**Screening of crystals that contain scandium by mean nearest-neighbour distance and band gap**

For this screening we calculated the mean nearest-neighbour distance and band gap of 11 crystals that contain scandium using revPBE as implemented in SIESTA, and the results are collected in the table. These results don't show which of the crystals can be made in practice, and a few of them exist only on paper.

| crystal | mean nearest-neighbour distance (Å) | band gap (eV) |
|---|---|---|
| ScTaO4 (Cmc2_1) | 1.9718 | 3.44 |
| LuScTa2O8 (P2) | 1.9802 | 4.02 |
| ScAl3 (Cu3Au type) | 2.9170 | 0.00 |
| ScAlN2 (R-3m) | 2.1383 | 0.84 |
| ScN (P6_3/mmc) | 2.1647 | 0.49 |
| YScInN3 (I4mm) | 2.2938 | 0.71 |
| ScGaN2 (R-3m) | 2.2067 | 1.52 |
| ScInN2 (P-4m2) | 2.1471 | 1.25 |
| ScGaO3 (R32) | 2.0311 | 3.50 |
| Sc2GaInO6 (Cm) | 1.9832 | 2.45 |
| YScAlN3 (I4mm) | 2.0798 | 0.49 |

There is a general tendency for a larger mean nearest-neighbour distance to come with a smaller band gap, with some exceptions. An exception to this trend shows up with ScGaN2 and YScAlN3. Although ScGaN2 has the larger mean nearest-neighbour distance of the two (2.2067 Å against 2.0798 Å), its band gap is larger, at 1.52 eV against 0.49 eV.